**Crystals that contain potassium: band gaps**

The table below lists the band gaps of 6 crystals that contain potassium, calculated with optB88-vdW in CP2K. Structural relaxation had been carried out beforehand with PBEsol, and the resulting structures were used without further change. Whereas the other quantities were calculated, the mean atomic mass is fixed by the chemical formula.

```
crystal,structure,mean atomic mass (u),band gap (eV)
KLi4NbO5,P-1,21.8,4.070
KAlSiO4,P6_3,22.6,4.501
KLuF4,R-3m,48.3,6.546
K2HgBiF6,Fm-3m,60.2,0.000
K6I3N,Fm-3m,62.9,0.000
KCu2Se2,I4/mmm,64.8,0.000
```

As a general tendency, rather than a rule, the crystals with a larger band gap are those with a lower mean atomic mass. Compared with KLi4NbO5, KLuF4 has the larger band gap (6.546 eV against 4.070 eV) and nevertheless the higher mean atomic mass (48.3 u against 21.8 u), contrary to the tendency.